In the table, calculated values of the elastic constant C44, Young's modulus and elastic constant C33 are given for 6 crystals of three elements. The calculations were performed with VASP 6.6.1 at the PBEsol level. Do not count the mean atomic mass among the results. You can work it out from the formula.

| crystal | structure | mean atomic mass (u) | C44 (GPa) | Young's modulus (GPa) | C33 (GPa) |
|---|---|---|---|---|---|
| WMoB2 | I-4m2 | 75.4 | 233.3 | 539 | 591.0 |
| NbSi3C4 | P-4m2 | 28.2 | 95.0 | 245 | 343.2 |
| CoIrSi4 | P4/mmm | 60.6 | 79.9 | 156 | 264.9 |
| ZnCdO2 | P4/mmm | 52.4 | 56.9 | 147 | 234.3 |
| MgTiS3 | R-3 | 33.7 | 32.5 | 90 | 122.0 |
| CdPbP2 | I-42d | 95.4 | 34.4 | 66 | 78.4 |

Start with the extremes. WMoB2 has the highest elastic constant C33 in the table, at 591.0 GPa. CdPbP2 has the lowest, at 78.4 GPa. Sort the crystals by Young's modulus. Then sort them by elastic constant C33. You get exactly the same order. There is no exception in this table.